## The electron affinity, ionisation energy and band gap of films that contain gallium, as calculated

Below, the electron affinity, ionisation energy and band gap are listed for 10 films that contain gallium. These values were obtained from calculations with PBEsol+D3(BJ) in GPAW. The crystal structures had been relaxed with PBEsol before these calculations were made.

```
crystal,crystal structure,film,electron affinity (eV),ionisation energy (eV),band gap (eV)
GaInO3(10-10),P6_3/mmc,8.6 Å,5.11,6.218,1.111
AlGaPN(11-20),P3m1,5.2 Å,4.41,5.437,1.025
GaInP2(11-20),P3m1,8.0 Å,3.72,5.407,1.688
Al2GaAsP2(010),Imm2,17.6 Å,4.46,5.325,0.870
GaIn4P5(100),Imm2,8.2 Å,4.04,5.268,1.226
Ga3As2N(11-20),P3m1,5.6 Å,4.46,5.091,0.629
Ga3Sb2P(10-10),–,"11 Å, P at the surface",4.48,4.914,0.432
AlGa2SbAs2(010),Imm2,8.3 Å,4.11,4.808,0.702
GaIn2Sb3(100),I-4m2,9.0 Å,4.05,4.542,0.493
GaSb(10-10),wurtzite,11.2 Å,3.92,4.389,0.466
```

The band gap is largest for GaInP2(11-20) (1.688 eV) and smallest for Ga3Sb2P(10-10) (0.432 eV). A tendency can be seen for the band gap to be larger where the ionisation energy is higher. This does not hold for GaInO3(10-10) and GaInP2(11-20). The ionisation energy of GaInO3(10-10) is higher (6.218 eV against 5.407 eV), but its band gap is smaller, at 1.111 eV against 1.688 eV. The tendency is also broken by AlGaPN(11-20) and GaIn4P5(100). Although a higher ionisation energy is found for AlGaPN(11-20) (5.437 eV, compared with 5.268 eV for GaIn4P5(100)), its band gap, 1.025 eV, is smaller than the 1.226 eV of GaIn4P5(100).